Computed values for crystals that contain calcium: maximum atomic spin moment, mean nearest-neighbour distance and density

The table below lists the maximum atomic spin moment, mean nearest-neighbour distance and density of 8 crystals that contain calcium, all calculated with PBEsol in VASP.

| crystal | structure | max. spin moment of an atom (μB) | mean nearest-neighbour distance (Å) | density (g/cm³) |
|---|---|---|---|---|
| CaMn2O4 | I4_1/a | 3.54 | 1.94 | 4.41 |
| Ca2TiMn2O8 | C2/m | 2.70 | 1.95 | 4.01 |
| Ca2MnNiO6 | P4/mmm | 2.19 | 1.98 | 4.73 |
| CaY2FeO6 | R-3 | 1.73 | 1.99 | 5.06 |
| Ca4TaFeO8 | Cmmm | 0.92 | 2.00 | 5.12 |
| CaNi2O4 | I4_1/a | 0.66 | 1.89 | 4.94 |
| CaCo2AsP | I4mm | 0.55 | 2.38 | 5.96 |
| CaRhO3 | Cmcm | 0.55 | 2.05 | 5.79 |

Averaged over the 3 crystals that contain manganese, the maximum atomic spin moment comes to 2.81 μB, compared with 0.88 μB for the rest. The maximum atomic spin moment tends to run against the density. Crystals whose density is higher mostly show a smaller maximum atomic spin moment, though not in every case. Exceptions exist, and CaMn2O4 and Ca2TiMn2O8 provide one. Although CaMn2O4 has the higher density of the two, 4.41 g/cm³ against 4.01 g/cm³, its maximum atomic spin moment of 3.54 μB is larger than that of Ca2TiMn2O8, 2.70 μB.